Crystals of space group P4/mmm: density of states near the Fermi level and formation energy

The table lists density of states near the Fermi level and formation energy for 9 crystals of space group P4/mmm, calculated with PBEsol in VASP. The mean atomic mass is given by the formula rather than calculated.

| crystal | DOS within 0.2 eV of the Fermi level (states/eV per atom) | mean atomic mass (u) | formation energy (eV/atom) |
|---|---|---|---|
| ZnCr2Ni | 1.234 | 57.0 | 0.3704 |
| FeAuPt2 | 0.973 | 160.7 | -0.0323 |
| GaAlSb2 | 0.543 | 85.1 | 0.0284 |
| HfTi2MoN4 | 0.488 | 53.3 | -1.5376 |
| In4NiCu | 0.352 | 96.9 | -0.0988 |
| Sc6InB2Sb | 0.309 | 52.8 | -0.5842 |
| Al5FeCu4 | 0.246 | 44.5 | -0.2517 |
| Mg2CdSnSe4 | 0.111 | 74.5 | -0.8121 |
| Zn3GeO4 | 0.066 | 41.6 | -1.1582 |

In this table, a higher formation energy usually comes with a higher density of states near the Fermi level. Not every pair fits. Although the formation energy of Al5FeCu4 is higher than that of HfTi2MoN4 (-0.2517 eV/atom, -1.5376 eV/atom), its density of states near the Fermi level, 0.246 states/eV per atom, is lower than the 0.488 states/eV per atom of HfTi2MoN4. ZnCr2Ni has the highest formation energy in the table (0.3704 eV/atom), and HfTi2MoN4 has the lowest formation energy (-1.5376 eV/atom).